# Calculated maximum gap near the Fermi level and maximum atomic spin moment of point defects in crystals that contain arsenic

This brief records the maximum gap near the Fermi level and maximum atomic spin moment calculated for 16 point defects in crystals that contain arsenic. All values came from PBE calculations run in GPAW.

```
crystal	crystal structure	defect	max. gap near the Fermi level (eV)	max. spin moment of an atom (μB)
MnAs2O6	P-31m	As vacancy, cell of 26 atoms	0.27	2.927
AsPO4	–	F-doped, sheet, cell of 24 atoms	2.18	0.352
Mg2As2O7	C2/m	4.76% P	1.10	0.322
MgAs2H4O8	P-1	Si-doped, cell of 30 atoms	3.54	0.191
K2AgAs	Cmcm	25% Sn	0.57	0.151
Ba2As2Se5	P2_1	As vacancy (site 4 of 4), cell of 35 atoms	0.66	0.147
B3SbAs2	Cm	S-doped, cell of 36 atoms	0.21	0.124
Cs6InAs3	P2_1/m	Cd-doped, cell of 40 atoms	0.40	0.102
Al5As4P	R3m	Al vacancy (site 4 of 5), cell of 29 atoms	0.80	0.095
LiAsF6	R-3	Sn-doped, cell of 32 atoms	4.93	0.086
B6As	R-3m	As vacancy, cell of 27 atoms	0.77	0.074
B2SbAs	R3m	As vacancy, cell of 27 atoms	0.31	0.069
Cs3SbAsI9	P3m1	Cs vacancy (site 2 of 3), cell of 27 atoms	1.51	0.061
K4ZnAs2	R-3m	K vacancy (9-fold site), cell of 27 atoms	0.73	0.059
Al5AsP4	I-4	As vacancy, cell of 39 atoms	1.37	0.044
Al2AsP	P-4m2	As vacancy, cell of 31 atoms	0.36	0.040
```

- Across the entries, the maximum gap near the Fermi level and the maximum atomic spin moment varied without a clear pattern between them.
- The 4 crystals that contain oxygen had a mean maximum atomic spin moment of 0.948 μB. The others had a mean of 0.088 μB.
- The As vacancy in MnAs2O6 had the largest maximum atomic spin moment, at 2.927 μB, and the As vacancy in Al2AsP the smallest, at 0.040 μB.